We calculated the formation energy and elastic constant C11 of 18 crystals that contain bismuth with MACE-MPA-0, using MACE, and collected the results in the table.

```json
[
  {"crystal": "AgPt2BiO4", "structure": "I4/mmm", "formation energy (eV/atom)": -0.525, "C11 (GPa)": 170},
  {"crystal": "InAgBi2", "structure": "P-6m2", "formation energy (eV/atom)": 0.059, "C11 (GPa)": 49},
  {"crystal": "KLiNbBiO6", "structure": "R3", "formation energy (eV/atom)": -1.889, "C11 (GPa)": 116},
  {"crystal": "Zr5Bi3P", "structure": "P6_3/mcm", "formation energy (eV/atom)": -0.657, "C11 (GPa)": 207},
  {"crystal": "LaAgBiSb", "structure": "P4/nmm", "formation energy (eV/atom)": -0.708, "C11 (GPa)": 105},
  {"crystal": "AgBi3", "structure": "Cu3Au type", "formation energy (eV/atom)": 0.138, "C11 (GPa)": 51},
  {"crystal": "RbBiO2", "structure": "R-3m", "formation energy (eV/atom)": -1.409, "C11 (GPa)": 121},
  {"crystal": "NaLaBi", "structure": "I4/mmm", "formation energy (eV/atom)": -0.495, "C11 (GPa)": 43},
  {"crystal": "InTlBi2", "structure": "P4/mmm", "formation energy (eV/atom)": 0.028, "C11 (GPa)": 24},
  {"crystal": "AlBiAsP", "structure": "P3m1", "formation energy (eV/atom)": -0.119, "C11 (GPa)": 88},
  {"crystal": "Ce2AlBiO6", "structure": "P4/mmm", "formation energy (eV/atom)": -2.397, "C11 (GPa)": 225},
  {"crystal": "LiHf2BiO6", "structure": "Fm-3m", "formation energy (eV/atom)": -2.648, "C11 (GPa)": 328},
  {"crystal": "ScBiSeO2", "structure": "I4mm", "formation energy (eV/atom)": -2.003, "C11 (GPa)": 147},
  {"crystal": "GaBiSbAs", "structure": "R3m", "formation energy (eV/atom)": 0.062, "C11 (GPa)": 59},
  {"crystal": "V2MnCoBi2", "structure": "R3m", "formation energy (eV/atom)": 0.316, "C11 (GPa)": 122},
  {"crystal": "ScBi3O6", "structure": "P-3m1", "formation energy (eV/atom)": -1.765, "C11 (GPa)": 149},
  {"crystal": "LiBiO3", "structure": "R3c", "formation energy (eV/atom)": -1.356, "C11 (GPa)": 143},
  {"crystal": "InAg5BiO6", "structure": "P312", "formation energy (eV/atom)": -0.748, "C11 (GPa)": 96}
]
```

Crystals with a higher formation energy mostly have a lower elastic constant C11. KLiNbBiO6 and AgPt2BiO4 break the rule: AgPt2BiO4 has a higher formation energy (-0.525 eV/atom against -1.889 eV/atom) and still a higher elastic constant C11 (170 GPa against 116 GPa). Likewise, V2MnCoBi2 has a higher formation energy than NaLaBi (0.316 eV/atom and -0.495 eV/atom), while its elastic constant C11 is higher (122 GPa and 43 GPa). Take the 9 crystals that contain oxygen. Their mean formation energy is -1.638 eV/atom, against -0.153 eV/atom for the others.